**Computed band gap and electron affinity for films that contain aluminium**

Using PBE+D3(BJ) as implemented in PySCF, we computed the band gap and electron affinity of 6 films that contain aluminium. The table below summarizes these values. The calculations start from structures that had already been relaxed with PBE.

```
crystal           crystal structure    film  band gap (eV)  electron affinity (eV)
AlAs(10-10)                wurtzite  14.0 Å            1.5                   3.689
Al5As4P(11-20)                  R3m   8.0 Å            1.2                   4.288
Al2GaAsP2(11-20)               P3m1   3.9 Å            2.1                   3.848
Al3SbAs2(010)                  Imm2  18.8 Å            0.6                   4.301
Al5SbAs3P(010)                 Imm2   4.1 Å            1.4                   3.589
Al6As5P(010)                     Cm   6.0 Å            0.4                   4.928
```

There is a broad tendency for the band gap to be smaller in crystals whose electron affinity is larger. Compare Al2GaAsP2(11-20) with Al5SbAs3P(010). The electron affinity is larger for Al2GaAsP2(11-20) (3.848 eV against 3.589 eV), but the band gap of Al2GaAsP2(11-20) is larger (2.1 eV against 1.4 eV). Among these crystals, Al2GaAsP2(11-20) has the largest band gap at 2.1 eV, while Al6As5P(010) has the smallest at 0.4 eV.